### Minimum direct gaps across crystals of three elements

For 7 crystals of three elements, minimum direct gaps were calculated with r2SCAN using the unnamed code. The results are tabulated below. The calculations use structures relaxed with PBEsol. Mean atomic masses are taken from the formulas, not from the calculations.

| crystal | structure | minimum direct gap (eV) | mean atomic mass (u) |
|---|---|---|---|
| LuNbO4 | P-4m2 | 2.364 | 55.31 |
| Nb2CO | Imm2 | 0.458 | 53.46 |
| ZnIn2O4 | spinel | 1.932 | 51.29 |
| HfTi3O8 | R-3m | 1.938 | 37.51 |
| SbPO4 | P2_1/m | 4.291 | 36.12 |
| Na2GeO2 | P2_12_12_1 | 3.131 | 30.12 |
| Si3CO8 | C2 | 6.628 | 18.69 |

Si3CO8 has the largest minimum direct gap in the table, 6.628 eV. The smallest minimum direct gap, 0.458 eV, belongs to Nb2CO. Crystals with a higher mean atomic mass mostly have a smaller minimum direct gap. LuNbO4 departs from this. Its mean atomic mass is higher than that of ZnIn2O4 (55.31 u against 51.29 u), yet its minimum direct gap is larger (2.364 eV against 1.932 eV).